### How crystals of two elements compare: Poisson's ratio, shear modulus, bulk modulus and longitudinal speed of sound

Here are 6 crystals of two elements with their Poisson's ratio, shear modulus, bulk modulus and longitudinal speed of sound. None of these numbers were measured. They come from r2SCAN calculations run in VASP 6.6.1.

| crystal | structure | Poisson's ratio | shear modulus (GPa) | bulk modulus (GPa) | longitudinal speed of sound (km/s) |
|---|---|---|---|---|---|
| WN | NiAs type | 0.25 | 251.1 | 420.3 | 6.8 |
| VMo3 | Fm-3m | 0.32 | 107.7 | 257.3 | 6.5 |
| IrGe | Pnma | 0.33 | 70.5 | 188.3 | 4.5 |
| ZrAl | P4/mmm | 0.27 | 60.8 | 109.3 | 6.1 |
| Cd2C | antifluorite | 0.32 | 38.7 | 97.3 | 4.3 |
| SiGe | R-3m | 0.20 | 63.5 | 85.3 | 6.6 |

At the top for shear modulus stands WN, with 251.1 GPa. At the bottom stands Cd2C, with 38.7 GPa. The bulk modulus and the shear modulus tend to rise together. Where the bulk modulus is higher, the shear modulus is usually higher too. The tendency does not hold for ZrAl and SiGe. With 109.3 GPa against 85.3 GPa, ZrAl has the higher bulk modulus, but with 60.8 GPa against 63.5 GPa, its shear modulus is lower.